For 10 sheets that contain vanadium, the table gives the maximum atomic spin moment and density of states near the Fermi level as calculated with PBE using VASP. The geometries used here had been relaxed with PBEsol.

| crystal | max. spin moment of an atom (μB) | DOS within 0.2 eV of the Fermi level (states/eV per atom) |
|---|---|---|
| VSeS | 0.838 | 0.4 |
| VW2Se2S4 | 0.388 | 0.4 |
| HfVSe4 | 1.209 | 0.4 |
| HfVS4 | 1.025 | 0.4 |
| ZrTiVS6 | 0.786 | 0.5 |
| ZrVS4 | 0.959 | 0.5 |
| HfVTe4 | 1.442 | 0.5 |
| TiVTe4 | 1.217 | 0.6 |
| V3Se4S2 | 0.476 | 0.6 |
| VBiSb2Br2 | 0.919 | 0.6 |

In this table, the maximum atomic spin moment and the density of states near the Fermi level show no clear relation. At 1.442 μB, the maximum atomic spin moment of HfVTe4 is the largest in the table. That of VW2Se2S4, at 0.388 μB, is the smallest. The 6 crystals that contain sulfur have a mean maximum atomic spin moment of 0.745 μB. The others average 1.197 μB. The maximum atomic spin moment hardly separates HfVSe4 from TiVTe4 (1.209 μB against 1.217 μB), while the density of states near the Fermi level does (0.4 states/eV per atom against 0.6 states/eV per atom).